Sheets that contain tungsten: mean nearest-neighbour distance and density of states near the Fermi level

We consider here 9 sheets that contain tungsten, whose mean nearest-neighbour distance and density of states near the Fermi level were computed with rev-vdW-DF2 in CP2K and are listed in the table that follows.

```
crystal,form,mean nearest-neighbour distance (Å),DOS within 0.2 eV of the Fermi level (states/eV per atom)
NbWTe3S,single layer,2.62,0.802
NbWTe4,single layer,2.77,0.703
Ti2W2Te7S,single layer,2.68,0.657
ReW2MoS8,single layer,2.41,0.511
NbWS4,2 layers,2.43,0.466
WAsBr,2 layers,2.61,0.455
ReWSe4,single layer,2.53,0.385
W2Mo2Te7S,single layer,2.69,0.253
WMo3Te7Se,single layer,2.74,0.248
```

The density of states near the Fermi level is highest for NbWTe3S, with 0.802 states/eV per atom, and lowest for WMo3Te7Se, with 0.248 states/eV per atom. No evident connection between the mean nearest-neighbour distance and the density of states near the Fermi level emerges from these values.

Averaged over the 3 crystals that contain molybdenum, the density of states near the Fermi level is 0.337 states/eV per atom, compared with 0.578 states/eV per atom for the others. Consider NbWTe3S and WAsBr. Their mean nearest-neighbour distances are nearly equal, 2.62 Å against 2.61 Å, whereas their densities of states near the Fermi level, 0.802 states/eV per atom against 0.455 states/eV per atom, are not.